**Crystals that contain nickel compared by formation energy and volume per atom**

We calculated the formation energy and volume per atom for 7 crystals that contain nickel, using PBEsol in VASP, and collected the results in the table that follows.

```
crystal                formation energy (eV/atom)  volume per atom (Å³)
Al2NiCu (P3m1)                              -0.10                 13.10
ZrNi4Cu (F-43m)                             -0.38                 12.19
Co2Ni3Si10 (Immm)                           -0.55                 12.68
Co4NiSi10 (I4/mmm)                          -0.58                 12.55
NiPtIr2Si4 (Amm2)                           -0.62                 13.14
YbNiSb (half-Heusler)                       -0.68                 20.46
BaNi2Sb2O8 (R-3)                            -1.37                 13.95
```

Looking across the table, a higher formation energy tends to come with a smaller volume per atom. The tendency does not hold for every pair. Al2NiCu has the higher formation energy (-0.10 eV/atom against -0.58 eV/atom for Co4NiSi10), yet its volume per atom of 13.10 Å³ is larger than that of Co4NiSi10, at 12.55 Å³. Al2NiCu comes out with the highest formation energy in the table, -0.10 eV/atom, while BaNi2Sb2O8 has the lowest, -1.37 eV/atom.